# Crystals of space group R3: transverse speed of sound, elastic constant C13 and shear modulus

This table holds calculated transverse speed of sound, elastic constant C13 and shear modulus for 9 crystals of space group R3. The method was MACE-MPA-0, and the program MACE 0.3.16.

| crystal | transverse speed of sound (km/s) | C13 (GPa) | shear modulus (GPa) |
|---|---|---|---|
| Zr3Sn3N8 | 2.08 | 69.5 | 23.9 |
| Al4Ni3Pt | 3.11 | 121.0 | 74.0 |
| LiTaNbAgO6 | 2.72 | 63.2 | 49.6 |
| LaLuScAlO6 | 3.17 | 59.0 | 62.1 |
| GaFeBi2O6 | 2.30 | 38.2 | 43.8 |
| FeRuBi2O6 | 2.16 | 69.6 | 39.9 |
| LaTiRu2O6 | 2.28 | 147.6 | 34.5 |
| NiPbBi2O6 | 2.06 | 56.8 | 38.8 |
| Ti2AlGaO6 | 3.79 | 116.9 | 68.1 |

Of all entries, Ti2AlGaO6 has the highest transverse speed of sound (3.79 km/s) and NiPbBi2O6 the lowest (2.06 km/s). As a tendency, the crystals whose transverse speed of sound is higher also show a higher shear modulus. One departure from this concerns Zr3Sn3N8 and NiPbBi2O6. Although the transverse speed of sound of Zr3Sn3N8 is higher, at 2.08 km/s against 2.06 km/s, its shear modulus is lower, at 23.9 GPa against 38.8 GPa.

Not all of these crystals are known to be obtainable. Such calculations cannot decide this, and some exist only in calculation.